## Calculated Young's modulus and Debye temperature for crystals that contain vanadium

The Young's modulus and Debye temperature of 14 crystals that contain vanadium were calculated with PET-OMat-S, using UPET, and are collected in the table.

```
crystal        structure  Young's modulus (GPa)  elastic Debye temperature (K)
VMoGe4              Cmme                    265                            494
VRh3          Cu3Au type                    377                            515
HfVW2Si4            Pmm2                    171                            346
TaVCo2            P4/mmm                    180                            348
HfVGa4              Pmmm                    122                            306
VNi3Si3Ge             Pm                    137                            411
Hf3VCo4            Im-3m                    162                            314
TaVAsP              Imm2                    233                            425
V3CN2               C2/m                    414                            834
VCo4Si            Pmc2_1                    241                            509
Li8V2SbAsO12          C2                    124                            547
V2S5                C2/c                    102                            437
Nb4VN5              C2/m                    281                            564
Ti2VCr2N5             Cm                    313                            728
```

The data show a tendency for the Young's modulus to be higher in crystals whose Debye temperature is higher. The tendency does not hold for Li8V2SbAsO12 relative to TaVAsP: with 547 K against 425 K, Li8V2SbAsO12 has the higher Debye temperature, but its Young's modulus of 124 GPa is lower than that of TaVAsP, 233 GPa. A similar departure occurs for V2S5 and HfVW2Si4. Although V2S5 has the higher Debye temperature (437 K, compared with 346 K for HfVW2Si4), the Young's modulus of V2S5 is lower, at 102 GPa against 171 GPa.